Below are Fermi velocity and volume per atom of 9 crystals of space group P4/mmm. They come from PBEsol calculations run in GPAW. The mean atomic mass column is derived from the formula alone.

```
crystal	mean Fermi velocity (×10⁵ m/s)	mean atomic mass (u)	volume per atom (Å³)
NbMoN2	5.668	54.2	10.15
HfCo2Si	2.918	81.1	12.59
Al2CoMo	3.922	52.2	13.15
Ti2FeRu	3.635	63.2	13.35
GaFe2Au	2.847	94.6	13.58
TiCu2Au	2.574	93.0	14.15
Ga2Cu	10.709	67.7	15.24
CdSnTe2	6.628	121.6	28.66
BiSb	14.104	165.4	31.18
```

The mean atomic mass and the volume per atom tend to rise together. HfCo2Si and Ti2FeRu go against the tendency. The mean atomic mass is higher for HfCo2Si, at 81.1 u against 63.2 u. Its volume per atom is still smaller, at 12.59 Å³ against 13.35 Å³. Of all entries, BiSb has the largest volume per atom (31.18 Å³). NbMoN2 has the smallest (10.15 Å³).